# Crystals that contain vanadium, calculated Young's modulus and elastic constant C44

Listed: 13 crystals that contain vanadium, with their Young's modulus and elastic constant C44 from PBEsol calculations in VASP 6.6.1.

```
crystal     structure  Young's modulus (GPa)  C44 (GPa)
LuVS4        I4_1/amd                     62       23.2
V2C         CdI2 type                    244       48.1
V2CrFe         P4/mmm                    256       66.5
VSi2           P6_422                    369      140.1
LiVO2          P4/mmm                    205      139.3
HfV2CN2        I4/mmm                    380       89.2
V6CN2           P-31m                    362      145.4
VSiGe            I4mm                    303      178.3
V6CoRh           Pm-3                    295       94.4
ZrV2      cubic Laves                     40       11.5
V2GaC            R-3m                    247       71.9
VOsSb    half-Heusler                    149       51.8
VIr3       Cu3Au type                    584      288.2
```

In most cases, the crystal with the higher elastic constant C44 also has the higher Young's modulus. This does not hold for LiVO2 and V2CrFe. The elastic constant C44 of LiVO2, 139.3 GPa, exceeds the 66.5 GPa of V2CrFe, but the Young's modulus of LiVO2 is lower: 205 GPa against 256 GPa. VSiGe and HfV2CN2 also depart from the tendency: the elastic constant C44 of VSiGe, 178.3 GPa, is higher than that of HfV2CN2, 89.2 GPa, but the Young's modulus of VSiGe, 303 GPa, is lower than that of HfV2CN2, 380 GPa.